A survey of point defects in crystals that contain gallium: computed change in volume per atom and distance to the site's neighbours

Calculations with MACE 0.3.16 at the MACE-MPA-0 level supply the change in volume per atom and distance to the site's neighbours of the 15 point defects in crystals that contain gallium assembled in the table.

```
crystal     crystal structure                                                                defect  change in volume (%)  mean distance to neighbours (Å)
SrAl2GaSi               P-3m1                                            Sn-doped, cell of 40 atoms                  0.89                            2.755
AlGaInP3                 Imm2                                            Sb-doped, cell of 30 atoms                  2.03                            2.691
AlGa2As3                   Cm                                            Cd-doped, cell of 24 atoms                  2.56                            2.625
Ga3Sb2As               Cmc2_1                                                              4.17% Si                 -0.27                            2.579
AlGaSbAs                  R3m                                            Zn-doped, cell of 28 atoms                  0.14                            2.573
AlGaInAs3                  Cm                                            Ge-doped, cell of 24 atoms                  0.68                            2.560
Ga4GeS8                  C2/m                                            As-doped, cell of 39 atoms                  2.86                            2.495
GaInAsP                   R3m                                                              14.3% Zn                 -1.81                            2.436
Ta2GaC               P6_3/mmc                                            Zr-doped, cell of 32 atoms                  0.97                            2.291
Al2Ga2AsN3                 Cm                                                                25% Pb                  6.37                            2.263
Sc4GaN5                  R-3m                                            In-doped, cell of 40 atoms                  1.57                            2.258
GaBP2                     R3m  Si-doped, +1.6% biaxial strain in the (0001) plane, cell of 28 atoms                  0.11                            2.232
AlGa3O6                    R3                                            Pb-doped, cell of 40 atoms                  4.58                            2.185
Ga3InO6                    R3                                            Ge-doped, cell of 40 atoms                  0.23                            1.972
YGaO3                  P6_3cm                                            Al-doped, cell of 30 atoms                 -0.96                            1.920
```

No consistent connection between the distance to the site's neighbours and the change in volume per atom emerges from these data. A similar distance to the site's neighbours does not guarantee a similar change in volume per atom: Al2Ga2AsN3 with 25% Pb and Si-doped GaBP2, with 2.263 Å and 2.232 Å, have changes in volume per atom of 6.37 % and 0.11 %.